# Calculated values of band gaps across crystals that contain tellurium

For 9 crystals that contain tellurium, the band gaps were calculated with HSE06@PBE using GPAW, and the results are collected in the table below. The geometries used here were obtained from an earlier relaxation with r2SCAN+rVV10. The mean atomic mass is derived from the formula alone and is included for reference.

```
crystal,structure,mean atomic mass (u),band gap (eV)
Ge4TeSeSO,Pm,68.14,0.85
MoTe4Br,P-1,114.38,1.21
Pb4Te2SeS,Pm,149.38,0.82
Mo4Te4Se3S,Pm,96.93,0.85
Pb4Bi4Te5Se5,Pm,149.87,1.03
IrTe6I3,R-3c,133.85,1.29
W4TeSe4S3,Pm,106.25,1.36
W2Te3Se,P3m1,138.24,1.21
W2MoTe6,P3m1,136.58,1.25
```

Within this set, knowing the mean atomic mass of a crystal says little about its band gap. W4TeSe4S3 tops the table for band gap with 1.36 eV, while Pb4Te2SeS comes last with 0.82 eV. The 3 crystals that contain tungsten have a mean band gap of 1.27 eV, compared with 1.01 eV for the rest.